Table of maximum shift of a host atom and maximum gap near the Fermi level for barium interstitials

For 7 barium interstitials, the maximum shift of a host atom and maximum gap near the Fermi level were calculated with PBEsol using VASP, and the results are collected in the table below.

```
crystal      crystal structure                             defect  max. shift of a host atom (Å)  max. gap near the Fermi level (eV)
Ba2ZrTiO6                 Amm2  Ba interstitial, cell of 31 atoms                            0.8                                2.15
BaZr2PbO6                 Amm2  Ba interstitial, cell of 31 atoms                            3.3                                1.64
Ba3NbAlO7                 I4mm  Ba interstitial, cell of 25 atoms                            0.6                                1.12
Ba2ZnN2                 I4/mmm  Ba interstitial, cell of 26 atoms                            0.6                                0.28
BaHg2Si2Se7                 Pc  Ba interstitial, cell of 25 atoms                            4.5                                0.84
Ba2TiO4                 I4/mmm  Ba interstitial, cell of 36 atoms                            0.5                                2.24
BaClF                   P4/nmm  Ba interstitial, cell of 25 atoms                            2.0                                3.78
```

The maximum shift of a host atom does not appear to follow the maximum gap near the Fermi level in any consistent way here. In terms of maximum gap near the Fermi level, the extremes are the Ba interstitial in BaClF (3.78 eV) and the Ba interstitial in Ba2ZnN2 (0.28 eV).